# Computed ionisation energy and band gap for films with (10-10) faces

The table below gives the ionisation energy and band gap of 8 films with (10-10) faces, all calculated with r2SCAN in VASP. The structures had already been relaxed with PBEsol before any of these calculations.

| crystal | crystal structure | film | ionisation energy (eV) | band gap (eV) |
|---|---|---|---|---|
| SiGe(10-10) | wurtzite | 16.9 Å, H-capped | 4.438 | 0.9 |
| SiC(10-10) | wurtzite | 10.7 Å, H-capped | 5.158 | 3.1 |
| InN(10-10) | wurtzite | 6.1 Å | 5.301 | 0.8 |
| InP(10-10) | wurtzite | 3.6 Å | 5.446 | 2.1 |
| MgO(10-10) | wurtzite | 17.2 Å | 5.665 | 3.5 |
| MgTe(10-10) | wurtzite | 11.9 Å | 6.140 | 3.1 |
| BN(10-10) | wurtzite | 8.8 Å | 6.565 | 4.3 |
| Ba3ICl5(10-10) | – | 14 Å, I at the surface | 6.671 | 4.0 |

The table suggests that the ionisation energy tends to be higher in crystals whose band gap is larger, at least as a rule. SiC(10-10) goes against this: its band gap is larger than that of InP(10-10) (3.1 eV against 2.1 eV), yet its ionisation energy is lower (5.158 eV against 5.446 eV). The ionisation energy is highest for Ba3ICl5(10-10), at 6.671 eV, and lowest for SiGe(10-10), at 4.438 eV.